# Crystals of space group Pc that contain nitrogen: lattice parameter b, lattice parameter c and volume per atom

Here are 10 crystals of space group Pc that contain nitrogen, each with its lattice parameter b, lattice parameter c and volume per atom as calculated by PBEsol. The calculations were run in Quantum ESPRESSO 7.5.

| crystal | b (Å) | c (Å) | volume per atom (Å³) |
|---|---|---|---|
| HfWN2O2 | 5.04 | 5.20 | 10.8 |
| MgZnSi2N4 | 5.25 | 8.08 | 10.5 |
| Zn2SiGeN4 | 6.33 | 5.34 | 10.8 |
| AlGaIn2N4 | 6.68 | 5.72 | 13.0 |
| AlIn3N4 | 6.86 | 5.90 | 14.0 |
| ZrWN2O2 | 5.05 | 5.20 | 10.9 |
| ScIn3N4 | 7.04 | 6.10 | 15.1 |
| Mg2SiGeN4 | 5.39 | 8.28 | 11.2 |
| Zn2GeSnN4 | 6.58 | 5.63 | 12.3 |
| GaIn3N4 | 6.90 | 5.95 | 14.3 |

The volume per atom and the lattice parameter b are broadly linked, in that crystals with a larger volume per atom mostly show a larger lattice parameter b. One exception is HfWN2O2. Its volume per atom of 10.8 Å³ is larger than the 10.5 Å³ of MgZnSi2N4, but its lattice parameter b, at 5.04 Å, is smaller than that of MgZnSi2N4, at 5.25 Å. Of the crystals in the table, 4 contain indium. Their mean lattice parameter b is 6.87 Å, against 5.61 Å for the others. Zn2SiGeN4 and ZrWN2O2 are a near match in volume per atom (10.8 Å³ and 10.9 Å³) but not in lattice parameter b, which is 6.33 Å for Zn2SiGeN4 and 5.05 Å for ZrWN2O2.